### Computed electron affinity, minimum direct gap and ionisation energy for a set of films with (010) faces

We report the electron affinity, minimum direct gap and ionisation energy of 15 films with (010) faces. Every value results from a calculation with LDA in Quantum ESPRESSO. We relax all crystal structures with r2SCAN before these calculations.

```json
[
  {"crystal": "ScOF(010)", "crystal structure": "P2_1/c", "film": "7.7 Å", "electron affinity (eV)": 1.4, "minimum direct gap (eV)": 2.8, "ionisation energy (eV)": 4.207},
  {"crystal": "AlIn2SbP2(010)", "crystal structure": "Imm2", "film": "10.7 Å", "electron affinity (eV)": 4.4, "minimum direct gap (eV)": 0.5, "ionisation energy (eV)": 4.810},
  {"crystal": "TlBS3(010)", "crystal structure": "P2_1/c", "film": "17.6 Å", "electron affinity (eV)": 3.3, "minimum direct gap (eV)": 1.9, "ionisation energy (eV)": 4.903},
  {"crystal": "Ge2TeSe(010)", "crystal structure": "Cm", "film": "12.1 Å", "electron affinity (eV)": 4.4, "minimum direct gap (eV)": 0.9, "ionisation energy (eV)": 5.105},
  {"crystal": "AlBN2(010)", "crystal structure": "Cm", "film": "6.7 Å", "electron affinity (eV)": 3.2, "minimum direct gap (eV)": 2.1, "ionisation energy (eV)": 5.295},
  {"crystal": "Al2GaAs3(010)", "crystal structure": "Imm2", "film": "12.2 Å", "electron affinity (eV)": 4.3, "minimum direct gap (eV)": 1.4, "ionisation energy (eV)": 5.334},
  {"crystal": "Al3As2P(010)", "crystal structure": "Imm2", "film": "17.9 Å", "electron affinity (eV)": 4.6, "minimum direct gap (eV)": 1.5, "ionisation energy (eV)": 5.596},
  {"crystal": "CsCN(010)", "crystal structure": "Amm2", "film": "11.5 Å", "electron affinity (eV)": 1.7, "minimum direct gap (eV)": 4.6, "ionisation energy (eV)": 5.933},
  {"crystal": "MgZn2O3(010)", "crystal structure": "Imm2", "film": "19.4 Å", "electron affinity (eV)": 4.9, "minimum direct gap (eV)": 1.6, "ionisation energy (eV)": 6.474},
  {"crystal": "LiHC2O2(010)", "crystal structure": "P-1", "film": "14.1 Å", "electron affinity (eV)": 3.6, "minimum direct gap (eV)": 3.0, "ionisation energy (eV)": 6.544},
  {"crystal": "BaCl2(010)", "crystal structure": "Pnma", "film": "9.4 Å", "electron affinity (eV)": 2.1, "minimum direct gap (eV)": 4.8, "ionisation energy (eV)": 6.876},
  {"crystal": "KClO3(010)", "crystal structure": "P2_1/m", "film": "16.8 Å", "electron affinity (eV)": 1.9, "minimum direct gap (eV)": 5.1, "ionisation energy (eV)": 6.971},
  {"crystal": "GeSe2O6(010)", "crystal structure": "P2_1/c", "film": "7.0 Å", "electron affinity (eV)": 4.4, "minimum direct gap (eV)": 3.4, "ionisation energy (eV)": 7.754},
  {"crystal": "NaMoO3F(010)", "crystal structure": "P2_1/m", "film": "3.7 Å", "electron affinity (eV)": 4.5, "minimum direct gap (eV)": 3.8, "ionisation energy (eV)": 8.333},
  {"crystal": "SnSiO4(010)", "crystal structure": "P2_12_12", "film": "4.9 Å", "electron affinity (eV)": 5.4, "minimum direct gap (eV)": 2.9, "ionisation energy (eV)": 8.357}
]
```

The highest ionisation energy belongs to SnSiO4(010) (8.357 eV) and the lowest ionisation energy to ScOF(010) (4.207 eV). The ionisation energy and the minimum direct gap follow a common trend: where the ionisation energy is higher, the minimum direct gap is usually larger too. The trend does not hold for Al2GaAs3(010) and ScOF(010). Although the ionisation energy of Al2GaAs3(010) is higher (5.334 eV against 4.207 eV), its minimum direct gap is smaller (1.4 eV against 2.8 eV). For the 7 entries that contain oxygen, the average ionisation energy comes to 6.949 eV, while the remaining entries average 5.481 eV.